Exercise: surface energy and mean nearest-neighbour distance for a set of films that contain sodium

The values in the table were not taken from experiment but calculated with PET-OMAD-S+D3(BJ) in UPET: they gave the surface energy and mean nearest-neighbour distance of 7 films that contain sodium.

```
crystal          crystal structure    film  surface energy (J/m²)  mean nearest-neighbour distance (Å)
Na3VO4(100)                  I-42m  10.0 Å                   1.02                                 1.91
Na2In3AgS6(010)               C2/m   5.7 Å                   0.92                                 2.55
NaNbSe2(11-20)            P6_3/mmc   8.8 Å                   1.52                                 2.59
NaLiCl2(110)                P4/mmm   5.4 Å                   0.32                                 2.51
NaZnAs(100)                 P4/nmm   4.1 Å                   0.84                                 2.56
NaBr(001)                rock salt  11.9 Å                   0.33                                 2.89
NaAgO(110)                  I4/mmm   6.6 Å                   0.62                                 2.12
```

In this table, the surface energy and the mean nearest-neighbour distance showed no clear relation to each other.